The table holds calculated product of resistivity and mean free path and density for 16 crystals of two elements. All runs used r2SCAN in the unnamed code.

\begin{tabular}{lrr}
\hline
crystal & resistivity × mean free path (×10⁻¹⁶ Ω m²) & density (g/cm³) \\
\hline
Pt2Mo (I4/mmm) & 28.17 & 17.4 \\
ScGe (Cmcm) & 15.86 & 5.1 \\
NaPd (Fd-3m) & 15.64 & 6.1 \\
TiAl5 (R32) & 13.77 & 3.2 \\
NbPd3 (I4/mmm) & 13.53 & 11.2 \\
Ti3Al (Cu3Au type) & 12.30 & 4.3 \\
GaAu (P4/nmm) & 11.88 & 12.6 \\
IrSn (NiAs type) & 11.20 & 13.3 \\
In2Au (antifluorite) & 11.08 & 10.0 \\
Ti2Mo3 (R-3m) & 10.78 & 8.1 \\
YC2 (I4/mmm) & 10.52 & 4.5 \\
Cu2Pd (I4/mmm) & 10.07 & 10.2 \\
TiW3 (Cmmm) & 8.25 & 15.6 \\
VH2 (fluorite) & 7.08 & 4.8 \\
Ta3W2 (I4/mmm) & 6.48 & 17.8 \\
TaV (CsCl type) & 3.97 & 12.3 \\
\hline
\end{tabular}

Pt2Mo has the largest product of resistivity and mean free path here (28.17 ×10⁻¹⁶ Ω m²), while TaV has the smallest (3.97 ×10⁻¹⁶ Ω m²). I find no clear link between the product of resistivity and mean free path and the density for these crystals. For TiAl5 and NbPd3, a near match in product of resistivity and mean free path (13.77 ×10⁻¹⁶ Ω m², 13.53 ×10⁻¹⁶ Ω m²) comes with a clear gap in density (3.2 g/cm³, 11.2 g/cm³).